The table lists 14 crystals that contain lithium with their density and mean nearest-neighbour distance, calculated with WC in Quantum ESPRESSO 7.5. The mean atomic mass requires no calculation beyond the formula.

| crystal | density (g/cm³) | mean atomic mass (u) | mean nearest-neighbour distance (Å) |
|---|---|---|---|
| Li2S (antifluorite) | 1.670 | 15 | 2.457 |
| LiAl (Fd-3m) | 1.778 | 17 | 2.740 |
| LiMgP (half-Heusler) | 1.915 | 21 | 2.597 |
| NaLiB2C2 (P-3m1) | 2.457 | 13 | 1.901 |
| NaLiO (P4/nmm) | 2.463 | 15 | 2.135 |
| LiTeH (Pmc2_1) | 3.356 | 45 | 2.065 |
| LiZnP (half-Heusler) | 3.723 | 34 | 2.464 |
| Li2VZnO4 (P-6m2) | 4.020 | 24 | 1.887 |
| LiZr (CsCl type) | 4.426 | 49 | 2.881 |
| LiCoO2 (R-3m) | 5.118 | 24 | 1.955 |
| LiAgSnSb2 (P-4m2) | 5.857 | 95 | 2.788 |
| NaLiBi2O6 (R32) | 7.002 | 54 | 2.093 |
| LiTaO3 (R3c) | 7.420 | 47 | 1.948 |
| LiMgPtSn (F-43m) | 8.568 | 86 | 2.790 |

A tendency is seen for the mean atomic mass to be higher in crystals whose density is higher. LiCoO2 and LiTeH run against this. LiCoO2 has the higher density (5.118 g/cm³ against 3.356 g/cm³), but its mean atomic mass, 24 u, is lower than the 45 u of LiTeH. Although the atoms of LiTeH are heavier on average than those of LiCoO2, its density is lower. The volume per atom is 22.359 Å³ for LiTeH and 7.939 Å³ for LiCoO2, and since density is mean atomic mass over volume per atom, the larger volume explains the result.